## Maximum shift of a host atom, maximum gap near the Fermi level and outward shift of the neighbours for a set of sulfur vacancies

This table lists 7 sulfur vacancies with their maximum shift of a host atom, maximum gap near the Fermi level and outward shift of the neighbours. All values were calculated with GFN1-xTB in tblite 0.8.0.

```
crystal    crystal structure                                                     defect  max. shift of a host atom (Å)  max. gap near the Fermi level (eV)  mean outward shift of neighbours (Å)
WMo3Se5S3               P3m1                  S vacancy (site 3 of 3), cell of 35 atoms                            0.2                               0.518                                  -0.2
MoSeS                      –                         S vacancy, sheet, cell of 35 atoms                            0.2                               0.867                                  -0.1
W4TeS7                  P3m1                  S vacancy (site 3 of 7), cell of 35 atoms                            0.1                               0.552                                  -0.1
WMoS4                      –  S vacancy (next to 2 Mo and 1 W), sheet, cell of 35 atoms                            0.2                               1.103                                  -0.1
W3MoS8                  Pmm2                  S vacancy (site 1 of 4), cell of 23 atoms                            0.1                               0.252                                  -0.1
WSeS                      Pm                  S vacancy (site 4 of 4), cell of 23 atoms                            0.1                               0.293                                  -0.1
W4SeS7                  P3m1                  S vacancy (site 1 of 7), cell of 47 atoms                            0.1                               0.238                                  -0.1
```

Across the table, a larger maximum shift of a host atom is mostly found in crystals whose maximum gap near the Fermi level is larger. For the S vacancy in W4TeS7 and the S vacancy in WMo3Se5S3 the tendency is reversed: maximum gap near the Fermi level 0.552 eV against 0.518 eV, maximum shift of a host atom 0.1 Å against 0.2 Å, so the S vacancy in W4TeS7 has the larger maximum gap near the Fermi level but the smaller maximum shift of a host atom. Of all entries, the S vacancy in WMoS4 has the largest maximum gap near the Fermi level (1.103 eV) and the S vacancy in W4SeS7 the smallest (0.238 eV). Averaged over the 4 crystals that contain molybdenum, the maximum gap near the Fermi level is 0.685 eV, against 0.361 eV for the rest.